Calculated elastic constant C13, elastic constant C12 and volume per atom of crystals of space group R-3m that contain carbon

Listed here are elastic constant C13, elastic constant C12 and volume per atom for 11 crystals of space group R-3m that contain carbon. They were obtained from calculations with UPET at the PET-OMat-S level.

| crystal | C13 (GPa) | C12 (GPa) | volume per atom (Å³) |
|---|---|---|---|
| Hf2Ti4C5 | 132.08 | 164.72 | 12.658 |
| TiCr4C5 | 167.89 | 154.74 | 8.767 |
| HfNb4C5 | 181.02 | 152.95 | 11.629 |
| Mo2SiC | 188.92 | 132.30 | 12.930 |
| ScVC2 | 129.94 | 121.16 | 10.555 |
| V2SiC | 131.36 | 116.89 | 11.577 |
| TiCrC2 | 132.55 | 116.36 | 9.295 |
| ScTaC2 | 120.62 | 113.66 | 11.781 |
| ScNbC2 | 121.19 | 107.70 | 11.893 |
| VAlC2 | 143.52 | 80.85 | 9.274 |
| MgZn3C4N8 | 66.97 | 48.78 | 11.062 |

Of the crystals listed, Mo2SiC has the largest volume per atom, at 12.930 Å³, and TiCr4C5 the smallest, at 8.767 Å³. No clear dependence of the elastic constant C12 on the volume per atom can be read from the table. No monotonic change of the volume per atom is found in the series ScVC2 10.555 Å³, ScNbC2 11.893 Å³, ScTaC2 11.781 Å³.